For each of 10 films that contain nitrogen, the table shows the electron affinity and ionisation energy. These are calculated values (PBE, SIESTA). Before the calculations, each structure was relaxed with LDA.

| crystal | crystal structure | film | electron affinity (eV) | ionisation energy (eV) |
|---|---|---|---|---|
| MgSnN2(11-20) | R3m | 10.1 Å | 4.4 | 4.65 |
| LuYN2(110) | P4/mmm | 4.7 Å | 2.1 | 2.44 |
| Sc2AlIn3N6(010) | C2/m | 9.5 Å | 3.1 | 3.78 |
| SiGeSnN4(010) | P2_1/m | 6.2 Å | 5.0 | 5.69 |
| Ga3As2N(11-20) | P3m1 | 5.6 Å | 4.2 | 4.88 |
| ScAlN2(10-10) | R-3m | 3.5 Å | 2.3 | 4.13 |
| Sc3AlIn2N6(100) | C2/m | 14.1 Å | 3.5 | 3.62 |
| Zr2SN2(11-20) | P6_3/mmc | 7.1 Å | 3.9 | 5.52 |
| ScInN2(110) | P4/mmm | 9.0 Å | 3.4 | 3.63 |
| Sc2InN3(100) | C2/m | 14.2 Å | 3.7 | 3.78 |

There is a clear tendency here. Where the electron affinity is larger, the ionisation energy is usually higher too. Sc3AlIn2N6(100) and ScAlN2(10-10) are an exception. Sc3AlIn2N6(100) has a larger electron affinity than ScAlN2(10-10) (3.5 eV and 2.3 eV), but a lower ionisation energy (3.62 eV and 4.13 eV). MgSnN2(11-20) and Zr2SN2(11-20) are another exception. MgSnN2(11-20) has the larger electron affinity (4.4 eV against 3.9 eV), yet its ionisation energy is lower than that of Zr2SN2(11-20): 4.65 eV against 5.52 eV. The mean electron affinity is 3.0 eV among the 3 crystals that contain aluminium and 3.8 eV among the others.